## Formation energy, volume per atom and maximum atomic spin moment of crystals that contain vanadium

The formation energy, volume per atom and maximum atomic spin moment given here for 7 crystals that contain vanadium come from PBE calculations in VASP.

```json
[
  {"crystal": "Sc2VRhSi3 (Pnma)", "formation energy (eV/atom)": -0.78, "volume per atom (Å³)": 15.96, "max. spin moment of an atom (μB)": 0.00},
  {"crystal": "V3Ni2Ge3 (Cmcm)", "formation energy (eV/atom)": -0.22, "volume per atom (Å³)": 13.72, "max. spin moment of an atom (μB)": 0.01},
  {"crystal": "Ta6V3Fe3B2 (Imm2)", "formation energy (eV/atom)": -0.27, "volume per atom (Å³)": 14.06, "max. spin moment of an atom (μB)": 0.89},
  {"crystal": "V7Ru6P8 (P6/m)", "formation energy (eV/atom)": -0.29, "volume per atom (Å³)": 13.38, "max. spin moment of an atom (μB)": 0.93},
  {"crystal": "Nb2VMn8Al (P3m1)", "formation energy (eV/atom)": -0.15, "volume per atom (Å³)": 12.59, "max. spin moment of an atom (μB)": 0.99},
  {"crystal": "ZrVCo6 (P6_3/mmc)", "formation energy (eV/atom)": -0.13, "volume per atom (Å³)": 12.08, "max. spin moment of an atom (μB)": 1.01},
  {"crystal": "VRe2As6 (P2/m)", "formation energy (eV/atom)": -0.05, "volume per atom (Å³)": 17.99, "max. spin moment of an atom (μB)": 1.02}
]
```

The maximum atomic spin moment ranges from 0.00 μB for Sc2VRhSi3 to 1.02 μB for VRe2As6. Where the maximum atomic spin moment is larger, the formation energy is mostly higher as well. Against this, V7Ru6P8 has a larger maximum atomic spin moment than V3Ni2Ge3 (0.93 μB against 0.01 μB) but a lower formation energy (-0.29 eV/atom against -0.22 eV/atom).